### The density of states near the Fermi level and work function of films with (010) faces

Calculations with PBE in CP2K give the density of states near the Fermi level and work function of 16 films with (010) faces, collected in the table. These calculations start from structures relaxed with PBEsol.

```
crystal          crystal structure                     film  DOS within 0.2 eV of the Fermi level (states/eV per atom)  work function (eV)
BaN2(010)                     C2/c                    8.7 Å                                                      0.509                1.70
HfTi3N2(010)                  Amm2                   10.4 Å                                                      0.733                3.34
YNi(010)                      Pnma                    8.1 Å                                                      0.752                3.35
Hf4CN(010)                    Cmmm                    7.5 Å                                                      0.814                3.37
ScCu(010)                     Cmcm                    9.9 Å                                                      0.908                3.46
Al2CoPt(010)                Pmc2_1                    5.2 Å                                                      0.635                4.31
VWSi4(010)                    Cmmm                    3.9 Å                                                      1.175                4.43
NiCu5(010)                    C2/m                    7.5 Å                                                      0.463                4.50
CoNi2PtSi4(010)                  –  12 Å, Co at the surface                                                      0.439                4.62
TaWMo(010)                    Fmm2                   11.3 Å                                                      0.730                4.71
NiPtGe2(010)                P2_1/c                    5.9 Å                                                      0.387                4.73
Ta3CN2(010)                   Ama2                   13.5 Å                                                      0.366                4.75
IrRuGe2(010)                Pmn2_1                   17.6 Å                                                      0.477                4.77
NiPt5Si3(010)                 Amm2                   22.5 Å                                                      0.238                5.20
Pt2Mo(010)                    Immm                    3.9 Å                                                      1.343                5.56
PtIr3(010)                    Pmmn                    3.8 Å                                                      1.686                5.83
```

The data give no clear link between the density of states near the Fermi level and the work function. Crystals that contain nickel, 5 in number, average 0.456 states/eV per atom in density of states near the Fermi level, while the rest average 0.852 states/eV per atom. The highest density of states near the Fermi level belongs to PtIr3(010) (1.686 states/eV per atom), the lowest to NiPt5Si3(010) (0.238 states/eV per atom).